### Calculated outward shift of the neighbours and maximum atomic spin moment of point defects in crystals that contain aluminium

My calculations with PBEsol in Quantum ESPRESSO gave the outward shift of the neighbours and maximum atomic spin moment of the 8 point defects in crystals that contain aluminium shown in the table.

| crystal | crystal structure | defect | mean outward shift of neighbours (Å) | max. spin moment of an atom (μB) |
|---|---|---|---|---|
| Al4Co3Ir | P4/mmm | Ir vacancy, cell of 31 atoms | −0.11 | 0.009 |
| LaYAl2O6 | Imm2 | Y vacancy, cell of 39 atoms | 0.24 | 0.251 |
| ScAlCdO4 | R3m | Cd-on-Sc antisite, cell of 28 atoms | 0.12 | 0.120 |
| Al2AsP | R3m | Al-on-As antisite, +1.2% biaxial strain in the (0001) plane, cell of 28 atoms | 0.10 | 0.210 |
| Al2BN3 | – | B vacancy, sheet, cell of 23 atoms | 0.07 | 0.616 |
| AlBN2 | P3m1 | N vacancy (next to 1 B), cell of 35 atoms | 0.16 | 0.163 |
| Al2O3 | R-3c | Al vacancy, cell of 39 atoms | 0.15 | 0.355 |
| ScAl2InO6 | R3 | Sc vacancy, cell of 39 atoms | 0.16 | 0.380 |

I also checked whether the outward shift of the neighbours depends on the maximum atomic spin moment, but the values in the table show no clear link.